The table lists 7 crystals that contain iodine with their minimum direct gap and effective electron mass, calculated with revPBE+D3(BJ) in CP2K 2026.2.

| crystal | minimum direct gap (eV) | electron mass (mₑ) |
|---|---|---|
| CsAuI3 (I4/mmm) | 0.444 | 0.1 |
| Ag5PS4I2 (Amm2) | 1.401 | 0.2 |
| TlAsI4 (Cmmm) | 0.570 | 0.2 |
| TlSbI4 (Cmmm) | 0.726 | 0.3 |
| TlBiI4 (Cmmm) | 1.026 | 0.3 |
| RbNaI2O8 (R-3m) | 1.802 | 0.7 |
| CsNaI2O8 (R-3m) | 1.892 | 0.7 |

CsNaI2O8 has the largest minimum direct gap (1.892 eV) and CsAuI3 the smallest minimum direct gap (0.444 eV). The effective electron mass and the minimum direct gap tend to increase together. Against the tendency, the minimum direct gap of TlSbI4 is smaller than that of Ag5PS4I2 (0.726 eV against 1.401 eV), although TlSbI4 has the larger effective electron mass (0.3 mₑ against 0.2 mₑ). A steady rise in the minimum direct gap is found down the group in TlAsI4 0.570 eV, TlSbI4 0.726 eV, TlBiI4 1.026 eV. Averaged over the 3 crystals that contain thallium, the minimum direct gap is 0.774 eV. Over the remaining crystals it is 1.385 eV.